Table of volume per atom and bulk modulus for crystals that contain antimony

The volume per atom and bulk modulus of 20 crystals that contain antimony follow. They were calculated with VASP, using PBEsol. Mean atomic mass comes from the chemical formula alone, not from the calculations.

```
crystal         structure  mean atomic mass (u)  volume per atom (Å³)  bulk modulus (GPa)
AlB2SbP2            I-4m2                    39                  16.5                 110
Mg4Cu4Sn3Sb         P-43m                    69                  19.4                  73
ScPtSb       half-Heusler                   121                  21.0                 126
CdAgSb       half-Heusler                   114                  23.4                  73
Mg3SbAs              C2/m                    54                  23.5                  49
SbSe3              P4/mmm                    90                  23.6                  75
NaLi2LaSb2          P-3m1                    70                  23.8                  41
AlGa3SbAs3            R3m                    73                  24.2                  65
Al4SbAs3            I-42m                    57                  24.4                  67
Al4SbAs3              R3m                    57                  24.4                  66
Al6Sb3As2P           Pmm2                    59                  25.5                  63
In6SbAs2P3          P-4m2                    88                  27.8                  58
BiSb            CsCl type                   165                  28.1                  65
BaMg2SbAs            C2/m                    77                  29.0                  44
In5SbAs4            I-4m2                   100                  29.5                  53
AlGaInSb3              Cm                    96                  30.7                  49
In5Sb3P2              R3m                   100                  30.8                  49
NaSrSb       half-Heusler                    77                  36.1                  26
K3SbTe4             I-43m                    94                  37.1                  13
Cs2InSbBr6          Fm-3m                    98                  38.1                  19
```

The largest volume per atom belongs to Cs2InSbBr6, at 38.1 Å³. The smallest volume per atom belongs to AlB2SbP2, at 16.5 Å³. In most cases a higher bulk modulus goes with a smaller volume per atom. This is a tendency, not a law.

Not every pair fits. For BiSb the bulk modulus is 65 GPa and the volume per atom is 28.1 Å³. For NaLi2LaSb2 they are 41 GPa and 23.8 Å³. The volume per atom of BiSb is larger, although its bulk modulus is higher. The mean volume per atom is 31.4 Å³ for the 5 crystals that contain indium, and 25.3 Å³ for the rest.